For 9 films with (010) faces that contain nitrogen, the table gives the surface energy and work function as we calculate them with PBE, using Quantum ESPRESSO 7.5.

| crystal | crystal structure | film | surface energy (J/m²) | work function (eV) |
|---|---|---|---|---|
| TaNbCN(010) | Cm | 7.5 Å | 2.74 | 4.2 |
| Sc3InN4(010) | C2/m | 4.9 Å | 2.53 | 3.9 |
| Zr2HfTiN2(010) | Amm2 | 11.5 Å | 2.19 | 3.4 |
| Hf4CN(010) | Cmmm | 7.6 Å | 2.12 | 3.5 |
| YScIn2N4(010) | C2/m | 5.0 Å | 2.01 | 3.8 |
| Zr3CN2(010) | Immm | 6.9 Å | 1.44 | 2.6 |
| HfTiN2(010) | Pmmn | 8.8 Å | 1.39 | 2.4 |
| ZrTiNbN3(010) | Imm2 | 4.4 Å | 1.25 | 2.7 |
| ScTiN2(010) | Pmmn | 6.6 Å | 1.18 | 2.7 |

Crystals with a higher surface energy mostly have a larger work function as well. Zr2HfTiN2(010) and YScIn2N4(010) go against this tendency: Zr2HfTiN2(010) has the higher surface energy (2.19 J/m² against 2.01 J/m²), yet its work function is smaller, 3.4 eV against 3.8 eV. The comparison of HfTiN2(010) with ScTiN2(010) gives a further exception. Although HfTiN2(010) has the higher surface energy, with 1.39 J/m² against 1.18 J/m², its work function (2.4 eV) is smaller than the value for ScTiN2(010) (2.7 eV). For the remaining crystals the mean work function is 3.6 eV, while for the 4 that contain titanium it is 2.8 eV.